**Crystals that contain tungsten: effective hole mass and minimum direct gap**

This entry holds the effective hole mass and minimum direct gap of 10 crystals that contain tungsten, as calculated with optB88-vdW in CP2K.

```
crystal,hole mass (mₑ),minimum direct gap (eV)
WMoTe2Se2 (P-6m2),1.08,0.6
W2Mo2Te5S3 (Pm),1.88,0.7
WMo3Te8 (Imm2),1.36,0.9
W3MoSe2S6 (P3m1),0.81,1.0
W2Mo2TeSe7 (Pm),1.05,1.1
WMo3Se8 (Pmm2),0.97,1.2
W2Se3S (C2/m),0.89,1.4
WMo3S8 (Imm2),0.77,1.5
WMoSeS3 (P3m1),0.79,1.5
WMoS4 (Pmma),0.75,1.5
```

In most pairs of crystals, the one with the larger effective hole mass has the smaller minimum direct gap. Compare WMo3Se8 and W3MoSe2S6: effective hole mass 0.97 mₑ and 0.81 mₑ, minimum direct gap 1.2 eV and 1.0 eV. Here the crystal with the larger effective hole mass has the larger minimum direct gap, against the trend. Among the 4 crystals that contain tellurium, the mean minimum direct gap is 0.8 eV, compared with 1.4 eV for the remaining ones.